## Mean nearest-neighbour distance and formation energy of crystals of space group I4_1/a

The mean nearest-neighbour distance and formation energy of 6 crystals of space group I4_1/a were calculated with PET-OMAD-S in UPET 0.3.1 and are gathered in the table that follows.

```
crystal	mean nearest-neighbour distance (Å)	formation energy (eV/atom)
ZrHfSe4	2.585	-1.069
LuNbS4	2.372	-1.122
LiGe	2.596	-0.305
LaNbS4	2.390	-1.246
HfSnSe4	2.626	-0.707
ZrHfS4	2.463	-1.392
```

Crystals with a larger mean nearest-neighbour distance tend to have a higher formation energy as well, though the trend is not strict. Among the crystals that break the pattern are ZrHfS4 and LuNbS4, where a larger mean nearest-neighbour distance for ZrHfS4 (2.463 Å against 2.372 Å) goes with a lower formation energy (-1.392 eV/atom against -1.122 eV/atom).